Results table: electronic permittivity, static permittivity, formation energy and minimum optical phonon frequency of crystals of space group P-3m1 that contain oxygen

For 7 crystals of space group P-3m1 that contain oxygen, the electronic permittivity, static permittivity, formation energy and minimum optical phonon frequency were calculated in VASP at the LDA level and are listed below.

| crystal | electronic relative permittivity | static relative permittivity | formation energy (eV/atom) | min. optical phonon at Γ (cm⁻¹) |
|---|---|---|---|---|
| Mg2ZnO3 | 3.62 | 13 | -2.63 | 148.5 |
| Ca2MgO3 | 3.75 | 14 | -3.25 | 172.1 |
| Ca2ZnO3 | 4.29 | 19 | -2.79 | 105.1 |
| Ca2CdO3 | 4.39 | 15 | -2.72 | 114.3 |
| La2O3 | 4.90 | 24 | -3.80 | 108.1 |
| ScAlCu2O4 | 5.90 | 11 | -2.48 | 59.3 |
| ScGaCu2O4 | 6.05 | 12 | -2.13 | 45.0 |

Of all entries, ScGaCu2O4 has the highest formation energy at -2.13 eV/atom, while La2O3 has the lowest at -3.80 eV/atom. As a general tendency, a higher formation energy goes with a lower static permittivity in this table. Compare Ca2ZnO3 with Ca2MgO3. The formation energy of Ca2ZnO3 is higher (-2.79 eV/atom against -3.25 eV/atom), yet its static permittivity (19) is higher than that of Ca2MgO3 (14).